Calculated electron affinity and band gap of films with (11-20) faces

The table lists electron affinity and band gap for 8 films with (11-20) faces. All values were calculated with PBE in VASP 6.6.1. Before these calculations, all structures had been relaxed with PBEsol.

```
crystal          crystal structure              film  electron affinity (eV)  band gap (eV)
Ge3Sn(11-20)                   R3m   8.3 Å, H-capped                     3.7            0.8
Ge2Sn(11-20)                  P3m1   6.3 Å, H-capped                     3.6            1.0
GaInSb2(11-20)                 R3m             4.5 Å                     3.8            1.0
CdPbTeSe(11-20)                R3m             4.3 Å                     3.5            1.5
ScGaN2(11-20)                  R3m             6.6 Å                     2.6            1.7
SnC(11-20)                wurtzite  10.7 Å, H-capped                     2.6            2.0
ZnS(11-20)                wurtzite             7.6 Å                     3.4            2.8
Na2HCl(11-20)                 R-3m             7.4 Å                     1.5            3.3
```

- Crystals with a larger band gap mostly have a smaller electron affinity.
- ZnS(11-20) and ScGaN2(11-20) go against this: ZnS(11-20) has the larger band gap of the two (2.8 eV against 1.7 eV), yet its electron affinity is larger, 3.4 eV against 2.6 eV.
- At the top of the range in band gap stands Na2HCl(11-20) with 3.3 eV. At the bottom stands Ge3Sn(11-20) with 0.8 eV.
- Averaged over the 3 crystals that contain tin, the band gap is 1.3 eV. The remaining crystals average 2.1 eV.